Using the unnamed code with VASP 6.6.1 and AFQMC, we determined the cohesive energies of 7 crystals of space group P-4m2. The table summarizes these results. All calculations used structures previously relaxed with r2SCAN. The column for mean atomic mass followed from the composition alone and did not depend on the calculations.

```
crystal  mean atomic mass (u)  cohesive energy (eV/atom)
MgZnO2                   30.4                      4.414
CaZnO2                   34.4                      4.467
InAlN2                   42.5                      4.739
ZnCdO2                   52.4                      3.396
AlAgSe2                  73.2                      3.639
In2AsP                   83.9                      3.243
HgZnTe2                 130.3                      2.019
```

Across the table, the mean atomic mass mostly decreased where the cohesive energy increased. The comparison of InAlN2 with MgZnO2 ran counter to this: a cohesive energy of 4.739 eV/atom against 4.414 eV/atom came with a mean atomic mass of 42.5 u against 30.4 u, so the mean atomic mass of InAlN2 was higher. The extremes of the cohesive energy were 4.739 eV/atom for InAlN2 and 2.019 eV/atom for HgZnTe2.